This page gives calculated defect formation energy, outward shift of the neighbours and maximum shift of a host atom for 7 point defects in crystals that contain nitrogen. The calculations were done in VASP 6.6.1 at the PBEsol level.

| crystal | crystal structure | defect | defect formation energy (eV) | mean outward shift of neighbours (Å) | max. shift of a host atom (Å) |
|---|---|---|---|---|---|
| ZrHfCN | P3m1 | Zr vacancy, cell of 35 atoms | 6.5 | 0.11 | 0.1 |
| TaNb2N3 | R32 | Ta vacancy, −1% biaxial strain in the (0001) plane, cell of 23 atoms | 3.8 | 0.12 | 0.1 |
| GaInN2 | P3m1 | In-on-Ga antisite (site 1 of 4), cell of 48 atoms | 0.9 | 0.16 | 0.2 |
| AlGaAsN | R3m | Ga vacancy, cell of 27 atoms | 1.1 | 0.49 | 0.5 |
| Al3InN4 | Cm | Al vacancy (site 1 of 3), cell of 31 atoms | 8.9 | 0.28 | 0.3 |
| GaAl3N4 | Pmn2_1 | Al-on-Ga antisite, cell of 32 atoms | -1.8 | -0.04 | 0.0 |
| ZrHf7C4N4 | Fmm2 | Hf vacancy (site 4 of 5), cell of 31 atoms | 5.4 | 0.11 | 0.1 |

There is a rough trend that the outward shift of the neighbours is larger where the maximum shift of a host atom is larger. In terms of maximum shift of a host atom, the Al-on-Ga antisite in GaAl3N4 sits at the low end with 0.0 Å and the Ga vacancy in AlGaAsN at the high end with 0.5 Å. For the defect energies, atoms are exchanged with the pure elements, and the defects carry no charge.